## Volume per atom, density and formation energy: values for crystals that contain oxygen

Listed here are 8 crystals that contain oxygen with their volume per atom, density and formation energy. The values were calculated with MACE-MPA-0, using MACE. The mean atomic mass is not a calculated result but follows directly from the formula.

```
crystal,structure,volume per atom (Å³),density (g/cm³),formation energy (eV/atom),mean atomic mass (u)
Ca2Zn2SO3,Pmm2,14.34,4.212,-1.8618,36
K2NbAuO4,P-6m2,17.73,5.057,-1.5397,54
ZrCdSeO2,P4/mmm,19.13,5.462,-1.8606,63
SrTi2PbO6,Imm2,12.67,6.374,-2.8841,49
MgZnCu2O4,Pmmm,9.73,5.989,-1.3497,35
NbSiO4,R-3m,9.32,5.495,-2.0764,31
AlGa2Cu3O6,C2/m,11.07,5.662,-1.7043,38
Ti2SnO6,C222,21.43,2.673,-2.6021,34
```

No crystal in the table exceeds the density of SrTi2PbO6, which is 6.374 g/cm³, and none falls below that of Ti2SnO6, which is 2.673 g/cm³. Crystals with a larger volume per atom tend to have a lower density, although the relation is not strict. Compared with NbSiO4, SrTi2PbO6 has the larger volume per atom (12.67 Å³ against 9.32 Å³) and yet the higher density (6.374 g/cm³ against 5.495 g/cm³). SrTi2PbO6 takes up more volume per atom than NbSiO4, yet it is denser. The explanation is the mean atomic mass, 49 u for SrTi2PbO6 and 31 u for NbSiO4. Density being mean atomic mass divided by volume per atom, the heavier atoms outweigh the additional volume.